Calculated values of the work function and surface energy are presented for 6 films that contain antimony. The calculations were carried out with SIESTA at the WC level.

```
crystal          crystal structure   film  work function (eV)  surface energy (J/m²)
Sn2Sb2Se5(010)                  Cm  8.9 Å               4.738                  0.311
MgGeSb2(11-20)                P3m1  6.6 Å               4.748                  0.340
Sn2SbCl(11-20)                R-3m  6.7 Å               4.146                  0.545
LiPd2Sb(110)               Heusler  4.5 Å               3.816                  0.906
La2Sb(100)                  I4/mmm  4.6 Å               1.942                  1.019
LuScBiSb(11-20)                R3m  8.6 Å               3.893                  1.130
```

- The largest work function in the table belongs to MgGeSb2(11-20) (4.748 eV), and the smallest to La2Sb(100) (1.942 eV).
- In broad terms, the surface energy tends to be lower where the work function is larger.
- MgGeSb2(11-20) and Sn2Sb2Se5(010) run counter to this tendency. The work function of MgGeSb2(11-20) (4.748 eV) exceeds that of Sn2Sb2Se5(010) (4.738 eV), whereas the surface energy of MgGeSb2(11-20) (0.340 J/m²) is higher than that of Sn2Sb2Se5(010) (0.311 J/m²).